### Films with (101) faces: density of states near the Fermi level and work function

This page collects 8 films with (101) faces together with their density of states near the Fermi level and work function, which we calculated with PBEsol using SIESTA. Before these calculations, all structures were relaxed with r2SCAN.

| crystal | crystal structure | film | DOS within 0.2 eV of the Fermi level (states/eV per atom) | work function (eV) |
|---|---|---|---|---|
| NiRuSi4(101) | P4/mmm | 9.5 Å | 0.518 | 5.0 |
| TiNiSi4(101) | P4/mmm | 6.3 Å | 0.417 | 4.8 |
| VO2(101) | P4_2/mnm | 9.5 Å | 0.341 | 4.7 |
| TlNi2S2(101) | I4/mmm | 7.1 Å | 0.919 | 4.6 |
| LaNi2As2(101) | I4/mmm | 11.4 Å | 0.745 | 4.4 |
| CoCuSn4(101) | P4/mmm | 10.8 Å | 0.535 | 4.2 |
| V5S4(101) | I4/m | 5.9 Å | 0.706 | 3.5 |
| Ti2N(101) | rutile | 5.1 Å | 1.060 | 2.6 |

- The highest density of states near the Fermi level in the table belongs to Ti2N(101) (1.060 states/eV per atom), and the lowest to VO2(101) (0.341 states/eV per atom).
- Sorting the table by work function shows the density of states near the Fermi level mostly falling, so crystals with a larger work function usually have a lower density of states near the Fermi level.
- NiRuSi4(101) and VO2(101) break the pattern: NiRuSi4(101) has the larger work function of the two (5.0 eV versus 4.7 eV), and still its density of states near the Fermi level (0.518 states/eV per atom) is higher than that of VO2(101) (0.341 states/eV per atom).
- Likewise, TlNi2S2(101) has a larger work function than CoCuSn4(101), with 4.6 eV against 4.2 eV, and still its density of states near the Fermi level of 0.919 states/eV per atom is higher than the 0.535 states/eV per atom found for CoCuSn4(101).